We report the calculated Debye temperature, mean nearest-neighbour distance and formation energy of 15 crystals of space group P-6m2. All values come from MACE-MPA-0 runs in MACE.

```
crystal       elastic Debye temperature (K)  mean nearest-neighbour distance (Å)  formation energy (eV/atom)
AgAu2Sn3                                131                                2.865                      -0.119
Au2PtIr                                 193                                2.798                       0.244
Lu2Se2S                                 198                                2.733                      -1.673
NiPtRh6                                 380                                2.684                       0.042
MnCoRh6                                 417                                2.660                      -0.032
Cd4As2Se                                156                                2.615                      -0.183
Mn6AuIr                                 333                                2.567                       0.000
HfTaNi6                                 392                                2.528                      -0.442
Ni3SnBi                                 269                                2.524                       0.006
HfVNi6                                  414                                2.516                      -0.343
Y2Fe2Ni6CuPt                            377                                2.513                      -0.298
AlCo2Cu                                 431                                2.490                      -0.024
Co2NiCu                                 444                                2.485                       0.066
ScCo4Si                                 448                                2.425                      -0.352
Ta3Nb5N8                                608                                2.223                      -1.091
```

A larger mean nearest-neighbour distance mostly goes with a lower Debye temperature. Compared with Ni3SnBi, MnCoRh6 has a larger mean nearest-neighbour distance, 2.660 Å against 2.524 Å, and nevertheless a higher Debye temperature, 417 K against 269 K. Another counterexample involves Lu2Se2S and Cd4As2Se. Although Lu2Se2S has the larger mean nearest-neighbour distance of the two (2.733 Å against 2.615 Å), its Debye temperature of 198 K is higher than the value of 156 K for Cd4As2Se. The Debye temperature spans from 131 K for AgAu2Sn3 to 608 K for Ta3Nb5N8. Crystals that contain gold, 3 in number, average 219 K in Debye temperature, while the rest average 378 K.